# Outward shift of the neighbours and maximum shift of a host atom for a set of point defects in crystals that contain silicon

This section reports outward shift of the neighbours and maximum shift of a host atom of 16 point defects in crystals that contain silicon, computed with Tersoff in LAMMPS.

```json
[
  {"crystal": "SiGe", "crystal structure": "zinc blende", "defect": "Ge-on-Si antisite, cell of 32 atoms", "mean outward shift of neighbours (Å)": 0.033, "max. shift of a host atom (Å)": 0.033},
  {"crystal": "SiGe4", "crystal structure": "C2/m", "defect": "Ge-on-Si antisite, cell of 30 atoms", "mean outward shift of neighbours (Å)": 0.033, "max. shift of a host atom (Å)": 0.034},
  {"crystal": "Si9Ge", "crystal structure": "R3m", "defect": "Ge-on-Si antisite (site 2 of 9), cell of 30 atoms", "mean outward shift of neighbours (Å)": 0.034, "max. shift of a host atom (Å)": 0.037},
  {"crystal": "Si5Ge3", "crystal structure": "R3m", "defect": "Si-on-Ge antisite (site 1 of 3), cell of 32 atoms", "mean outward shift of neighbours (Å)": -0.030, "max. shift of a host atom (Å)": 0.037},
  {"crystal": "SiGe3", "crystal structure": "P3m1", "defect": "Si vacancy (site 2 of 2), cell of 31 atoms", "mean outward shift of neighbours (Å)": 0.131, "max. shift of a host atom (Å)": 0.138},
  {"crystal": "Si13Ge3", "crystal structure": "R3m", "defect": "Ge vacancy (site 3 of 3), cell of 31 atoms", "mean outward shift of neighbours (Å)": 0.137, "max. shift of a host atom (Å)": 0.155},
  {"crystal": "SiGe11", "crystal structure": "Cm", "defect": "Ge vacancy (site 3 of 11), cell of 23 atoms", "mean outward shift of neighbours (Å)": 0.128, "max. shift of a host atom (Å)": 0.170},
  {"crystal": "Si7Ge5", "crystal structure": "P3m1", "defect": "Si vacancy (site 4 of 7), cell of 47 atoms", "mean outward shift of neighbours (Å)": 0.200, "max. shift of a host atom (Å)": 0.213},
  {"crystal": "Si11Ge", "crystal structure": "Cm", "defect": "Si vacancy (site 3 of 11), cell of 35 atoms", "mean outward shift of neighbours (Å)": 0.211, "max. shift of a host atom (Å)": 0.237},
  {"crystal": "Si11Ge3", "crystal structure": "R3m", "defect": "Si vacancy (site 7 of 11), cell of 41 atoms", "mean outward shift of neighbours (Å)": 0.145, "max. shift of a host atom (Å)": 0.253},
  {"crystal": "Si3Ge", "crystal structure": "P3m1", "defect": "Si vacancy (site 6 of 12), cell of 47 atoms", "mean outward shift of neighbours (Å)": 0.260, "max. shift of a host atom (Å)": 0.290},
  {"crystal": "SiC", "crystal structure": "R3m", "defect": "Si vacancy (site 4 of 5), cell of 39 atoms", "mean outward shift of neighbours (Å)": 0.333, "max. shift of a host atom (Å)": 0.380},
  {"crystal": "Si5Ge", "crystal structure": "Cmc2_1", "defect": "Si vacancy (site 5 of 5), cell of 35 atoms", "mean outward shift of neighbours (Å)": 0.041, "max. shift of a host atom (Å)": 0.393},
  {"crystal": "SiO2", "crystal structure": "C222_1", "defect": "O vacancy (site 3 of 3), cell of 35 atoms", "mean outward shift of neighbours (Å)": -0.225, "max. shift of a host atom (Å)": 0.819},
  {"crystal": "Si9Ge5", "crystal structure": "Cm", "defect": "Ge vacancy (site 1 of 5), cell of 27 atoms", "mean outward shift of neighbours (Å)": -0.293, "max. shift of a host atom (Å)": 0.968},
  {"crystal": "Si2Ge", "crystal structure": "P-3m1", "defect": "Si vacancy (next to 1 Ge and 3 Si), cell of 23 atoms", "mean outward shift of neighbours (Å)": -0.591, "max. shift of a host atom (Å)": 2.398}
]
```

No clear relation between the outward shift of the neighbours and the maximum shift of a host atom is apparent in this table. The largest maximum shift of a host atom in the table belongs to the Si vacancy in Si2Ge (2.398 Å), the smallest to the Ge-on-Si antisite in SiGe (0.033 Å).